# Results for crystals of space group P6_222: minimum direct gaps

Using GPAW with PBE, we obtained the minimum direct gaps of 6 crystals of space group P6_222, listed in the table below. No calculation was needed for the mean atomic mass, which follows from the formula.

| crystal | minimum direct gap (eV) | mean atomic mass (u) |
|---|---|---|
| SnSe2 | 0.2 | 92.2 |
| SiSe2 | 0.8 | 62.0 |
| SnS2 | 0.9 | 60.9 |
| CrSi2 | 0.5 | 36.1 |
| BeF2 | 7.9 | 15.7 |
| CO2 | 6.2 | 14.7 |

The table shows a tendency for the minimum direct gap to drop as the mean atomic mass rises. An exception appears between SiSe2 (mean atomic mass 62.0 u, minimum direct gap 0.8 eV) and CrSi2 (mean atomic mass 36.1 u, minimum direct gap 0.5 eV). The mean atomic mass is higher for SiSe2, but its minimum direct gap is larger. The minimum direct gap spans from 0.2 eV for SnSe2 to 7.9 eV for BeF2.